For 13 crystals of space group F-43m, we calculated the mean nearest-neighbour distance, density and formation energy with SevenNet-l3i5, using SevenNet. The results are collected in the table below.

```
crystal,mean nearest-neighbour distance (Å),density (g/cm³),formation energy (eV/atom)
CoCu2Au,2.5896,11.9,0.177
InCuPtSn,2.8817,11.1,0.034
MnCoNiSn,2.6092,8.8,-0.148
CuAgPtSn,2.7917,12.0,-0.149
MnCoNiGe,2.4927,8.5,-0.241
MnCoNiSi,2.4458,7.4,-0.403
ZrZnNi4,2.5254,8.3,-0.424
ZrAlIr4,2.7548,14.7,-0.454
AlGa7N8,1.9480,5.6,-0.625
InBSF4,1.8714,4.0,-1.880
BaLiLuTeO6,2.1208,7.1,-2.043
CaSO4,1.6024,1.5,-2.096
BaSrZrNbO6,2.2395,5.8,-2.964
```

In most cases, the crystal with the higher formation energy also has the larger mean nearest-neighbour distance. Compare CoCu2Au and CuAgPtSn: CoCu2Au has a higher formation energy, 0.177 eV/atom against -0.149 eV/atom, and still its mean nearest-neighbour distance of 2.5896 Å is smaller than the 2.7917 Å of CuAgPtSn. Of all entries, CoCu2Au has the highest formation energy (0.177 eV/atom), while BaSrZrNbO6 has the lowest (-2.964 eV/atom).